We compute the mean nearest-neighbour distance and density of 11 crystals of space group P3m1 with PET-OMat-S, using UPET, and collect the results in the table. We derive the mean atomic mass from the formula, not from the calculations.

| crystal | mean nearest-neighbour distance (Å) | density (g/cm³) | mean atomic mass (u) |
|---|---|---|---|
| K5Ag3 | 3.413 | 2.069 | 65 |
| Mg3CdS4 | 2.478 | 2.729 | 39 |
| Si5C3 | 1.893 | 3.031 | 22 |
| YAl5N6 | 1.931 | 3.623 | 26 |
| NbSiC2 | 1.980 | 4.837 | 36 |
| SiSn2C | 2.336 | 5.226 | 69 |
| LuAl3N4 | 1.934 | 5.353 | 39 |
| PtSi5SnC5 | 1.941 | 5.647 | 43 |
| Ga5InN6 | 1.979 | 6.089 | 46 |
| Fe6SiGe2Sn3 | 2.498 | 7.490 | 72 |
| CoCuAu | 2.582 | 12.694 | 106 |

The table places K5Ag3 at the top in mean nearest-neighbour distance, with 3.413 Å, and Si5C3 at the bottom, with 1.893 Å. Crystals with a higher mean atomic mass mostly have a larger mean nearest-neighbour distance as well. Ga5InN6 and Mg3CdS4 run against this tendency: Ga5InN6 has the higher mean atomic mass of the two (46 u against 39 u), yet its mean nearest-neighbour distance, 1.979 Å, is smaller than that of Mg3CdS4, 2.478 Å.